For 7 crystals of space group R-3m, the band gaps were calculated with PBE+D3(BJ), using GPAW 26.7.0. The table collects the results. All calculations start from structures that had been relaxed with r2SCAN. The column of mean atomic masses is derived from the formulas rather than computed.

| crystal | mean atomic mass (u) | band gap (eV) |
|---|---|---|
| LiAuCl2 | 68.7 | 0.861 |
| LiIn | 60.9 | 0.000 |
| CuBiF4 | 58.1 | 0.858 |
| LiCuCl2 | 35.3 | 1.878 |
| CuBiBr4 | 98.7 | 0.716 |
| LiAgCl2 | 46.4 | 2.500 |
| KInS2 | 54.5 | 1.967 |

Of all entries, LiAgCl2 shows the largest band gap and LiIn the smallest band gap. As a rule, though not without exceptions, a higher mean atomic mass goes with a smaller band gap in this table. The tendency does not hold for LiAuCl2 and LiIn. The mean atomic mass of LiAuCl2 is higher (68.7 u against 60.9 u), but its band gap is larger (0.861 eV against 0.000 eV).